# Outward shift of the neighbours, density of states near the Fermi level and maximum shift of a host atom of point defects in crystals that contain aluminium

Unnamed-code calculations with LDA give the outward shift of the neighbours, density of states near the Fermi level and maximum shift of a host atom of the 6 point defects in crystals that contain aluminium listed here.

```
crystal      crystal structure                                                      defect  mean outward shift of neighbours (Å)  DOS within 0.4 eV of the Fermi level (states/eV per atom)  max. shift of a host atom (Å)
Ti5Al2C3                  R-3m           Al-on-Ti antisite (site 3 of 3), cell of 40 atoms                                  0.03                                                      0.352                          0.030
MgSc4Al2Cd                R-3m                         Al-on-Cd antisite, cell of 32 atoms                                 -0.03                                                      0.669                          0.035
TiTaAl2                   C2/m  Ti vacancy (next to 8 Al, 2 Ta and 2 Ti), cell of 35 atoms                                 -0.02                                                      0.638                          0.043
Al2Ga4PN5                 P3m1                   N vacancy (site 3 of 5), cell of 35 atoms                                 -0.17                                                      0.121                          0.559
Al3GaIn2As6               C2/m                  Al vacancy (site 2 of 2), cell of 35 atoms                                 -0.10                                                      0.305                          0.658
AlGaBiAs                   R3m                                Ga vacancy, cell of 27 atoms                                 -0.24                                                      0.269                          0.720
```

A larger maximum shift of a host atom tends to go with a smaller outward shift of the neighbours. The Ti vacancy in TiTaAl2 and the Al-on-Cd antisite in MgSc4Al2Cd run against this trend. The maximum shift of a host atom of the Ti vacancy in TiTaAl2 is larger (0.043 Å against 0.035 Å), but its outward shift of the neighbours is larger (-0.02 Å against -0.03 Å). Crystals that contain gallium (3 in total) average -0.17 Å in outward shift of the neighbours, the others -0.01 Å.